## Films with (110) faces: calculated maximum atomic spin moment and density of states near the Fermi level

For 11 films with (110) faces, the maximum atomic spin moment and density of states near the Fermi level were calculated with GPAW at the WC level. The results are given in the table. Prior to these calculations, the structures were relaxed with PBEsol.

| crystal | crystal structure | film | max. spin moment of an atom (μB) | DOS within 0.2 eV of the Fermi level (states/eV per atom) |
|---|---|---|---|---|
| MnZn(110) | CsCl type | 4.2 Å | 3.134 | 1.4 |
| MnFe3(110) | P4/mmm | 7.8 Å | 2.432 | 1.2 |
| FeCo2Pt(110) | – | 8 Å, Pt at the surface | 2.645 | 1.1 |
| FeRu2Sn(110) | Heusler | 8.7 Å | 2.857 | 1.0 |
| MnCoNiPd(110) | Pmm2 | 8.5 Å | 3.638 | 1.0 |
| AlCoCu(110) | half-Heusler | 3.9 Å | 0.839 | 1.0 |
| FeNi(110) | – | 9 Å, Fe at the surface | 2.860 | 0.9 |
| MnFeCo2(110) | – | 8 Å, Mn at the surface | 3.171 | 0.8 |
| TiFeRu2(110) | – | 9 Å, Fe at the surface | 2.894 | 0.8 |
| FeCo(110) | – | 10 Å, Co at the surface | 2.812 | 0.7 |
| MnAl2Cu(110) | P4/mmm | 7.9 Å | 2.704 | 0.6 |

The largest maximum atomic spin moment in the table is found for MnCoNiPd(110) (3.638 μB), and the smallest for AlCoCu(110) (0.839 μB). The density of states near the Fermi level and the maximum atomic spin moment appear to be unrelated within this set.